# Calculated minimum direct gaps of crystals that contain selenium

In the following table, 6 crystals that contain selenium are compared by their minimum direct gaps, as calculated with revPBE in FLEUR. The crystal structures were relaxed beforehand with PBE. Values of the mean atomic mass come from the chemical formula alone and are not outputs of the calculations.

```
crystal     structure  mean atomic mass (u)  minimum direct gap (eV)
K2Se     antifluorite                  52.4                      2.5
NaNbSe2      P6_3/mmc                  68.5                      1.2
MgHgSe2        P6_3mc                  95.7                      0.3
Pb2SeS           R-3m                 131.4                      0.5
CdSe      zinc blende                  95.7                      0.6
Na8SeS3         Pm-3m                  29.9                      2.5
```

In most cases, a crystal with a larger minimum direct gap than another has the lower mean atomic mass of the two. Against this tendency, the mean atomic mass of Pb2SeS is higher than that of MgHgSe2, 131.4 u as opposed to 95.7 u, even though Pb2SeS has the larger minimum direct gap of the two (0.5 eV as opposed to 0.3 eV).